## Calculated electron affinity, ionisation energy and minimum direct gap of films that contain tin

Ran 17 films that contain tin in GPAW 26.7.0 with HSE06@PBE. The table lists the resulting electron affinity, ionisation energy and minimum direct gap. Before these runs, all structures were relaxed with r2SCAN.

```
crystal         crystal structure              film  electron affinity (eV)  ionisation energy (eV)  minimum direct gap (eV)
YAuSn(110)           half-Heusler             4.7 Å                   3.179                     3.8                      0.7
Si4GeSn(010)                 Imm2  18.0 Å, H-capped                   3.452                     4.4                      1.0
Si3Sn(100)                   P2/m  11.4 Å, H-capped                   3.607                     4.8                      1.3
SiSn(10-10)              wurtzite  11.0 Å, H-capped                   3.402                     4.7                      1.3
Si2Ge3Sn(100)               I-4m2   8.1 Å, H-capped                   3.182                     4.7                      1.5
GeSnSeS(11-20)                R3m             8.0 Å                   3.695                     5.1                      1.6
MgSnAs2(110)                I-42d             4.3 Å                   3.903                     5.8                      2.0
SrSnS2(010)                P2_1/c            11.7 Å                   1.995                     4.2                      2.3
GeSnN2(010)                  Ima2             7.7 Å                   3.041                     4.9                      2.5
Rb2SnBr6(111)               Fm-3m            12.3 Å                   4.584                     7.2                      2.6
SnC(110)              zinc blende   9.0 Å, H-capped                   2.424                     4.9                      2.6
Ge2SnO6(001)                 C2/c             7.9 Å                   5.875                     8.5                      2.8
Cs2SnBr6(111)               Fm-3m             6.2 Å                   4.183                     7.1                      2.9
GeSnO4(001)                I4_1/a            10.7 Å                   6.150                     9.2                      3.1
SnO2(0001)                 P3_221            14.6 Å                   5.462                     8.7                      3.3
SnSiO4(010)                  Cmmm             6.4 Å                   5.368                     8.8                      3.5
HfSnO4(100)                P2_1/m            11.3 Å                   4.438                     8.2                      3.8
```

The electron affinity of GeSnO4(001) is the largest here, 6.150 eV. That of SrSnS2(010) is the smallest, 1.995 eV. Trend: larger electron affinity, higher ionisation energy. It holds for most rows, not all. Si4GeSn(010) and SnC(110) go against this. Electron affinity: 3.452 eV for Si4GeSn(010), 2.424 eV for SnC(110). Ionisation energy: 4.4 eV for Si4GeSn(010), 4.9 eV for SnC(110). So Si4GeSn(010) has the larger electron affinity but the lower ionisation energy. Mean electron affinity for the 5 crystals that contain oxygen: 5.459 eV. For the rest: 3.387 eV.